We begin with a table of 13 crystals that contain sulfur and their density, formation energy and minimum direct gap. The values come from calculations with PBE, carried out in Quantum ESPRESSO.

| crystal | density (g/cm³) | formation energy (eV/atom) | minimum direct gap (eV) |
|---|---|---|---|
| Zn2Pb3Se2S3 (R3m) | 6.3 | -0.4719 | 0.4 |
| SnPb4Se3S2 (R-3m) | 7.3 | -0.5342 | 0.3 |
| BeCd2HgS4 (Pm) | 5.1 | -0.5639 | 1.0 |
| CsReS4 (I4_1/amd) | 3.4 | -0.6074 | 1.3 |
| ZnS (R3m) | 4.0 | -0.8298 | 2.0 |
| ZnS (P3m1) | 4.0 | -0.8302 | 2.0 |
| K2TaAgS4 (Fddd) | 3.5 | -1.0515 | 2.5 |
| Mg4ZnS5 (C2/m) | 3.0 | -1.2480 | 2.1 |
| Mg3Se2S (Imm2) | 2.8 | -1.3060 | 2.7 |
| BaS2 (Cmmm) | 3.6 | -1.3988 | 1.7 |
| NaScTeS (R3m) | 3.8 | -1.4228 | 1.2 |
| ZrSO (P2_13) | 4.9 | -2.5225 | 3.1 |
| Mg4Al6SO12 (I-43m) | 2.5 | -2.8047 | 4.1 |

The minimum direct gap and the density tend to move in opposite directions: where the minimum direct gap is larger, the density is mostly lower. An exception is ZrSO. Its minimum direct gap (3.1 eV) is larger than that of CsReS4 (1.3 eV), while its density (4.9 g/cm³) is higher than that of CsReS4 (3.4 g/cm³). The density of SnPb4Se3S2, 7.3 g/cm³, is the highest in the table, while that of Mg4Al6SO12, 2.5 g/cm³, is the lowest. The mean density is 2.8 g/cm³ for the 3 crystals that contain magnesium, and 4.6 g/cm³ for those that do not.